The 6 crystals that contain cobalt in the table come with their Fermi velocity, maximum atomic spin moment and volume per atom. These are RPBE results from the unnamed code.

```
crystal  structure  mean Fermi velocity (×10⁵ m/s)  max. spin moment of an atom (μB)  volume per atom (Å³)
FeCo2Si    Heusler                           3.384                              2.86                  11.4
CrCo2Si    Heusler                           1.990                              1.98                  11.4
VCo2Si     Heusler                           2.076                              1.10                  11.7
TiAlCo2     P4/mmm                           3.401                              0.67                  12.8
CoMo          R-3m                           3.945                              0.94                  13.6
CoMo     CsCl type                           3.734                              1.64                  13.8
```

The highest Fermi velocity in the table belongs to CoMo (R-3m), at 3.945 ×10⁵ m/s. The lowest belongs to CrCo2Si, at 1.990 ×10⁵ m/s. A higher Fermi velocity mostly goes with a larger volume per atom here. FeCo2Si breaks the pattern when set beside VCo2Si. Its Fermi velocity is higher (3.384 ×10⁵ m/s against 2.076 ×10⁵ m/s). Its volume per atom, however, is smaller (11.4 Å³ against 11.7 Å³). The 3 crystals that contain silicon have a mean Fermi velocity of 2.483 ×10⁵ m/s. The others average 3.693 ×10⁵ m/s.